### Computed density of states near the Fermi level and formation energy for crystals that contain nitrogen

The data set covers 12 crystals that contain nitrogen. For each of them it gives the density of states near the Fermi level and formation energy, calculated with PBE using ABINIT.

```
crystal    structure  DOS within 0.2 eV of the Fermi level (states/eV per atom)  formation energy (eV/atom)
Zr3CN            R3c                                                        0.8                     -1.0536
Zr4Nb2N3        C2/m                                                        0.7                     -1.1164
Ti2V2CN           Pm                                                        0.6                     -0.8828
WMoN2          P-3m1                                                        0.4                     -0.3103
ZrHfN2        P4/mmm                                                        0.3                     -1.7229
Hf5CN4          R-3m                                                        0.3                     -1.5865
ZrHf2CN2        P3m1                                                        0.3                     -1.5082
ZrHf2C2N        P3m1                                                        0.2                     -1.2732
AlGa3SbN3       P3m1                                                        0.2                     -0.3984
Al3PN2          P3m1                                                        0.1                     -0.8371
Ga4AsP2N         R3m                                                        0.1                     -0.2177
ScN        rock salt                                                        0.0                     -1.9364
```

The highest formation energy in the table belongs to Ga4AsP2N, at -0.2177 eV/atom, and the lowest to ScN, at -1.9364 eV/atom. Sorting the entries by density of states near the Fermi level does not put them in any recognisable order of formation energy.